Calculated formation energy, longitudinal speed of sound and band gap for crystals that contain magnesium

Here you will find calculated values of the formation energy, longitudinal speed of sound and band gap for 8 crystals that contain magnesium. The calculations were done with PBEsol in the unnamed code. Please keep in mind that the mean atomic mass follows from the formula alone and did not come out of the calculations.

| crystal | structure | formation energy (eV/atom) | mean atomic mass (u) | longitudinal speed of sound (km/s) | band gap (eV) |
|---|---|---|---|---|---|
| SrMgTi2O6 | Fm-3m | −2.9217 | 30.4 | 8.667 | 1.9 |
| MgSe | rock salt | −1.2636 | 51.6 | 5.407 | 1.8 |
| MgZnCd2Se4 | I-4 | −0.7491 | 78.8 | 3.921 | 1.1 |
| MgGa2Te2Se2 | C2 | −0.5903 | 82.4 | 3.392 | 1.5 |
| Mg2AlAuTe4 | I-42m | −0.5168 | 97.9 | 3.511 | 1.1 |
| Mg2SiGeP4 | I-4 | −0.3586 | 34.2 | 6.517 | 1.3 |
| MgSiSbAs | I2_12_12_1 | −0.1327 | 62.3 | 4.582 | 0.6 |
| La2Mg17 | R-3m | −0.0664 | 36.4 | 5.584 | 0.0 |

- SrMgTi2O6 has the highest longitudinal speed of sound in this set, 8.667 km/s, while MgGa2Te2Se2 has the lowest, 3.392 km/s.
- As a general tendency, the mean atomic mass is lower where the longitudinal speed of sound is higher.
- Compare Mg2AlAuTe4 with MgGa2Te2Se2. Although Mg2AlAuTe4 has the higher longitudinal speed of sound (3.511 km/s, against 3.392 km/s for MgGa2Te2Se2), its mean atomic mass of 97.9 u is higher than the 82.4 u of MgGa2Te2Se2.
- If the table is split into the 3 crystals that contain selenium and the rest, the mean longitudinal speed of sound is 4.240 km/s for the first group and 5.772 km/s for the second.

It is common for PBEsol to give band gaps that are smaller than those found in measurements.